We calculated the mean nearest-neighbour distance and maximum atomic spin moment of 7 crystals that contain iridium with PBEsol, using VASP 6.6.1, and collect the results in the table below.

```
crystal   structure  mean nearest-neighbour distance (Å)  max. spin moment of an atom (μB)
HoIr2Sn2     I4/mmm                               2.7385                              3.44
GdIr3          R-3m                               2.7215                              6.79
MnIr      CsCl type                               2.5971                              3.32
AlFe2Ir      P4/mmm                               2.5534                              1.94
Co2Ir        I4/mmm                               2.4855                              1.44
Co3Ir         P-6m2                               2.4659                              1.67
Co6Ir         P-3m1                               2.4403                              1.62
```

The maximum atomic spin moment and the mean nearest-neighbour distance are positively correlated: where the maximum atomic spin moment is larger, the mean nearest-neighbour distance is usually larger too. For GdIr3 and HoIr2Sn2 the trend is reversed: GdIr3 has the larger maximum atomic spin moment of the two (6.79 μB against 3.44 μB), while its mean nearest-neighbour distance is smaller (2.7215 Å against 2.7385 Å). Of all entries, the mean nearest-neighbour distance is largest for HoIr2Sn2, at 2.7385 Å, and smallest for Co6Ir, at 2.4403 Å.